# Calculated band gaps for crystals of two elements

I ran revPBE+D4 calculations in the unnamed code for 12 crystals of two elements, and the table gives their band gaps. The mean atomic mass in the table is not a result of the calculations. It follows from the formula of each crystal.

```
crystal,structure,mean atomic mass (u),band gap (eV)
CdS,zinc blende,72.23,1.3
BiTe,rock salt,168.29,0.0
CeO2,fluorite,57.37,2.0
GaAs,zinc blende,72.32,0.6
CdTe,rock salt,120.00,0.0
NiO,rock salt,37.35,2.1
InP,zinc blende,72.90,0.8
HgS,zinc blende,116.33,0.0
CdF2,fluorite,50.14,3.1
K2S,antifluorite,36.75,2.5
GaN,rock salt,41.87,0.8
ZnSe,zinc blende,72.18,1.5
```

Where the mean atomic mass is higher, the band gap is mostly smaller. ZnSe does not follow this: its mean atomic mass is higher than that of GaN (72.18 u against 41.87 u), yet its band gap is larger (1.5 eV against 0.8 eV).